Crystals of space group P4_2/mnm that contain oxygen, calculated maximum atomic spin moments

I calculated the maximum atomic spin moments for 9 crystals of space group P4_2/mnm that contain oxygen with r2SCAN, using VASP 6.6.1, and list the results below. I took the structures from an earlier relaxation at the PBE+U level. Unlike the other columns, the mean atomic mass is fixed by the formula.

| crystal | max. spin moment of an atom (μB) | mean atomic mass (u) |
|---|---|---|
| V2SO6 | 1.2 | 26 |
| V2SeO6 | 1.1 | 31 |
| Cr2RuO6 | 2.5 | 33 |
| Rb2Na4Fe2O5 | 3.5 | 35 |
| V2TeO6 | 1.7 | 36 |
| Na2MnAgO3 | 3.5 | 37 |
| Rb2K4Mn2O5 | 4.2 | 40 |
| LiMnAg2O3 | 3.6 | 47 |
| Rb4K2Mn2O5 | 4.2 | 47 |

Down the group, the maximum atomic spin moment shows no steady trend: V2SO6 1.2 μB, V2SeO6 1.1 μB, V2TeO6 1.7 μB. Crystals with a larger maximum atomic spin moment mostly have a higher mean atomic mass as well.

The tendency does not hold for Rb2K4Mn2O5 and LiMnAg2O3. Although Rb2K4Mn2O5 has the larger maximum atomic spin moment, 4.2 μB compared with 3.6 μB, its mean atomic mass of 40 u is lower than the 47 u of LiMnAg2O3. Mean maximum atomic spin moment: 1.3 μB for the 3 crystals that contain vanadium, 3.6 μB for the rest.